The table collects calculated change in volume per atom and distance to the site's neighbours for 7 point defects in crystals that contain palladium. The method was PET-OMat-S, and the program UPET.

| crystal | crystal structure | defect | change in volume (%) | mean distance to neighbours (Å) |
|---|---|---|---|---|
| PdTe2 | Pa-3 | 3.12% Br | −0.06 | 2.98 |
| LiAl2AgPd4 | R-3m | Cu-doped, cell of 32 atoms | −1.36 | 2.82 |
| LiPd2Sn | Heusler | Cu-doped, cell of 32 atoms | −0.22 | 2.73 |
| NiPd | R-3m | 12.5% In | 1.93 | 2.70 |
| Pd2SiGe | Pmc2_1 | Al-doped, cell of 32 atoms | 0.13 | 2.69 |
| NiPd2PtSi4 | P4mm | 12.5% Sb, −2.4% biaxial strain in the (001) plane | 3.53 | 2.67 |
| MnNi6Pd | P4/mmm | 4.17% Zn | 0.73 | 2.55 |

No crystal in the table exceeds NiPd2PtSi4 with 12.5% Sb in change in volume per atom, which reaches 3.53 % there, and none falls below Cu-doped LiAl2AgPd4, at −1.36 %. Crystals with a larger distance to the site's neighbours mostly have a smaller change in volume per atom. The tendency has exceptions. One is PdTe2 with 3.12% Br, which has a larger distance to the site's neighbours than Cu-doped LiAl2AgPd4 (2.98 Å against 2.82 Å) but a change in volume per atom of −0.06 %, larger than the −1.36 % of Cu-doped LiAl2AgPd4. The mean change in volume per atom is 2.06 % for the 3 crystals that contain nickel and −0.38 % for the rest of the table.